Computed values of minimum direct gaps for crystals that contain lithium

For this report I calculated the minimum direct gaps of 7 crystals that contain lithium with PBE, using GPAW, and the results are collected in the table. The atomic positions and cell shapes come from a relaxation that I had done before with PBEsol. The mean atomic mass in the table is not a result of my calculations. It follows directly from the formula of each crystal.

```
crystal     structure  mean atomic mass (u)  minimum direct gap (eV)
LiClO4           Cmcm                    18                    6.149
Li2AlInTe4        I-4                    83                    1.937
RbLiF2           C2/c                    33                    6.544
LiPb2BiO6          R3                    73                    1.242
NaLiCrO4         Cmcm                    21                    2.689
LiAl4Ag3O8         C2                    35                    1.491
NaLi2F3          P2/m                    16                    7.665
```

I found the largest minimum direct gap for NaLi2F3, at 7.665 eV, while the smallest belongs to LiPb2BiO6, at 1.242 eV. There is a rough trend in the table. The crystals with a higher mean atomic mass usually have a smaller minimum direct gap. I noticed at least one case that does not fit. With 83 u, the mean atomic mass of Li2AlInTe4 is higher than the 73 u of LiPb2BiO6, but the minimum direct gap of Li2AlInTe4 is larger, at 1.937 eV against 1.242 eV. I split the table into the 4 crystals that contain oxygen and the rest. The first group has a mean minimum direct gap of 2.893 eV, the second one of 5.382 eV.